### Results for films that contain gallium: surface energy, electron affinity, minimum direct gap and mean nearest-neighbour distance

For 7 films that contain gallium, the surface energy, electron affinity, minimum direct gap and mean nearest-neighbour distance were calculated with PBE in GPAW. The results are given in the following table.

| crystal | crystal structure | film | surface energy (J/m²) | electron affinity (eV) | minimum direct gap (eV) | mean nearest-neighbour distance (Å) |
|---|---|---|---|---|---|---|
| Ga5InAs6(010) | Cm | 6.2 Å | 0.6 | 4.68 | 0.7 | 2.503 |
| Ga3InAs4(010) | Cm | 4.1 Å | 0.4 | 3.64 | 1.8 | 2.464 |
| GaInSbAs(11-20) | P3m1 | 6.5 Å | 0.3 | 4.45 | 0.9 | 2.600 |
| AlGa4Sb5(100) | Imm2 | 4.4 Å | 0.4 | 3.87 | 1.3 | 2.639 |
| Ga2BiSb(110) | I-42d | 8.9 Å | 0.4 | 3.99 | 0.5 | 2.707 |
| Ga2InAs3(100) | I-4m2 | 4.2 Å | 0.4 | 3.93 | 1.2 | 2.478 |
| Al2GaAs3(100) | I-4m2 | 6.1 Å | 0.7 | 4.90 | 0.7 | 2.475 |

The data indicate that electron affinity and minimum direct gap tend to move in opposite directions. A larger electron affinity is mostly accompanied by a smaller minimum direct gap. The tendency is not followed by Ga5InAs6(010) and Ga2BiSb(110). Here Ga5InAs6(010) has the larger electron affinity, 4.68 eV compared with 3.99 eV, while its minimum direct gap of 0.7 eV is larger than the value of 0.5 eV for Ga2BiSb(110). Of the crystals in the table, Ga3InAs4(010) has the largest minimum direct gap, at 1.8 eV, and Ga2BiSb(110) has the smallest, at 0.5 eV.